Density and volume per atom of crystals of space group C2

Calculated density and volume per atom for 17 crystals of space group C2. Method PET-OMAD-S, program UPET 0.3.1. Note on mean atomic mass: derived from the formula only.

| crystal | density (g/cm³) | volume per atom (Å³) | mean atomic mass (u) |
|---|---|---|---|
| YSc4AlN6 | 4.7 | 11.3 | 31.65 |
| ScGaN2 | 5.7 | 10.3 | 35.67 |
| Sb2AsPO10 | 4.6 | 13.1 | 36.39 |
| LuYSi2O7 | 5.1 | 12.8 | 39.28 |
| Sc3Ga2InN6 | 6.0 | 10.9 | 39.43 |
| Al3Ga6In2SbP12 | 3.9 | 21.6 | 50.93 |
| AlGa3Ag4S8 | 4.6 | 20.9 | 57.76 |
| NbNiSi2Ge2 | 6.8 | 14.5 | 58.84 |
| Zr2SiGe3 | 6.9 | 17.3 | 71.40 |
| In3Cu7 | 9.2 | 14.3 | 78.93 |
| Ga3SbAs2 | 5.4 | 24.5 | 80.13 |
| ZrHf3Ta2N6 | 13.4 | 11.1 | 89.39 |
| Ga4Te3Se3 | 5.4 | 27.6 | 89.86 |
| Hf2CN | 13.5 | 11.8 | 95.75 |
| RhRu | 12.7 | 13.4 | 101.99 |
| Ti2TaAl2W3 | 11.7 | 15.6 | 110.27 |
| Cd3Te2Se | 6.5 | 28.5 | 111.90 |

Crystals with a higher density mostly have a higher mean atomic mass as well. Exception: ScGaN2 has the higher density (5.7 g/cm³ vs 4.6 g/cm³ for AlGa3Ag4S8), but its mean atomic mass is lower (35.67 u vs 57.76 u). A larger volume per atom (20.9 Å³ for AlGa3Ag4S8, 10.3 Å³ for ScGaN2) outweighs the heavier atoms of AlGa3Ag4S8, so AlGa3Ag4S8 is the less dense of the two. Hf2CN has the highest density in the table, 13.5 g/cm³. Al3Ga6In2SbP12 has the lowest, 3.9 g/cm³.